We calculate the density and volume per atom of 16 crystals that contain indium with PBE, running the unnamed code, and collect the results in this table. The calculations do not produce the mean atomic mass. We compute it from the formula.

| crystal | structure | density (g/cm³) | mean atomic mass (u) | volume per atom (Å³) |
|---|---|---|---|---|
| InB3 | I4/mmm | 5.23 | 36.8 | 11.69 |
| Ga2InN3 | P6/mmm | 4.32 | 49.4 | 18.99 |
| Al3Ga5In2Tl2N12 | P1 | 6.55 | 51.5 | 13.06 |
| AlInAsP3 | P4/mmm | 3.65 | 51.6 | 23.48 |
| In2O3 | R-3c | 6.97 | 55.5 | 13.22 |
| InH | P6_3/mmc | 5.86 | 57.9 | 16.40 |
| GaInP2 | P-4m2 | 4.34 | 61.6 | 23.56 |
| InP | P6_222 | 5.11 | 72.9 | 23.69 |
| In3GeO2 | P6mm | 6.17 | 74.8 | 20.15 |
| AlIn2As3 | P3m1 | 4.86 | 80.2 | 27.44 |
| InSe2 | rutile | 5.23 | 90.9 | 28.88 |
| InSe | Fd-3m | 6.46 | 96.9 | 24.91 |
| In3As | R-3m | 4.60 | 104.8 | 37.82 |
| InAg2 | P6/mmm | 8.99 | 110.2 | 20.35 |
| Cs3In | I4/mmm | 3.30 | 128.4 | 64.61 |
| In3BiSb2 | Imm2 | 5.85 | 132.8 | 37.72 |

Crystals with a larger volume per atom mostly have a higher mean atomic mass as well. The tendency does not hold for AlIn2As3 and InAg2. Although AlIn2As3 has a larger volume per atom (27.44 Å³, against 20.35 Å³ for InAg2), its mean atomic mass of 80.2 u is lower than the 110.2 u of InAg2. One more exception comes from Ga2InN3 and In2O3. Although Ga2InN3 has the larger volume per atom, 18.99 Å³ compared with 13.22 Å³, its mean atomic mass of 49.4 u is lower than the 55.5 u of In2O3.